**Table of calculated mean nearest-neighbour distance, surface energy and work function for films with (110) faces**

All values of mean nearest-neighbour distance, surface energy and work function in the table refer to 9 films with (110) faces and were computed with VASP 6.6.1 at the PBE level.

\begin{tabular}{lrrrrr}
\hline
crystal & crystal structure & film & mean nearest-neighbour distance (Å) & surface energy (J/m²) & work function (eV) \\
\hline
ZnNi(110) & P4/mmm & 11.5 Å & 2.496 & 1.571 & 4.5 \\
V(110) & bcc & 12.7 Å & 2.528 & 2.373 & 4.8 \\
AlPt(110) & P2\_13 & 10.4 Å & 2.553 & 1.705 & 4.6 \\
PbS(110) & rock salt & 6.4 Å & 2.921 & 0.567 & 4.3 \\
Ta(110) & bcc & 9.4 Å & 2.784 & 2.324 & 4.8 \\
HfTiSi4(110) & F222 & 8.5 Å & 2.542 & 2.095 & 4.1 \\
Co(110) & fcc & 6.2 Å & 2.384 & 2.453 & 4.5 \\
Al3In(110) & Pmmm & 7.2 Å & 2.896 & 0.526 & 4.0 \\
HfTiN2(110) & P4/mmm & 8.8 Å & 2.118 & 1.363 & 2.3 \\
\hline
\end{tabular}

Across the table, the work function generally follows the surface energy: where the surface energy is higher, the work function is usually larger too. This trend does not hold for every pair, however. Of HfTiSi4(110) and ZnNi(110), HfTiSi4(110) has the higher surface energy (2.095 J/m² against 1.571 J/m²), yet its work function (4.1 eV) is smaller than that of ZnNi(110) (4.5 eV).